The table lists the density of states near the Fermi level and work function of 13 films with (100) faces, calculated with PW91 in VASP. We use crystal structures that PBE relaxed beforehand.

| crystal | crystal structure | film | DOS within 0.2 eV of the Fermi level (states/eV per atom) | work function (eV) |
|---|---|---|---|---|
| In3Cu5O4(100) | P2 | 9.0 Å | 0.072 | 3.749 |
| Ga2SnPb(100) | – | 11 Å, Pb at the surface | 0.556 | 3.932 |
| TiSiGe(100) | Fdd2 | 6.2 Å | 0.797 | 4.062 |
| GaSn(100) | – | 11 Å, Sn at the surface | 0.501 | 4.073 |
| Hf4CdPt(100) | – | 12 Å, Hf at the surface | 1.258 | 4.183 |
| YNi2Si2(100) | I4/mmm | 6.0 Å | 0.694 | 4.210 |
| Ti2SiGe3(100) | C2 | 8.7 Å | 0.565 | 4.258 |
| Pt6Si3GeSn2(100) | – | 8 Å, Sn at the surface | 0.364 | 4.345 |
| NiPtGe2(100) | Pmn2_1 | 7.3 Å | 0.514 | 4.664 |
| CaNi2As2(100) | I4/mmm | 4.1 Å | 0.558 | 4.769 |
| Pt2SiGe(100) | – | 8 Å, Ge at the surface | 0.288 | 4.966 |
| Pd2Pt6Si3Ge(100) | – | 8 Å, Pd at the surface | 0.614 | 5.012 |
| FeCl2(100) | rutile | 14.9 Å | 1.062 | 5.903 |

The density of states near the Fermi level does not follow the work function in any clear way here. Of all entries, FeCl2(100) has the largest work function, at 5.903 eV, and In3Cu5O4(100) the smallest work function, at 3.749 eV. Compare Hf4CdPt(100) and YNi2Si2(100): the work function is 4.183 eV and 4.210 eV, nearly equal, while the density of states near the Fermi level is 1.258 states/eV per atom and 0.694 states/eV per atom.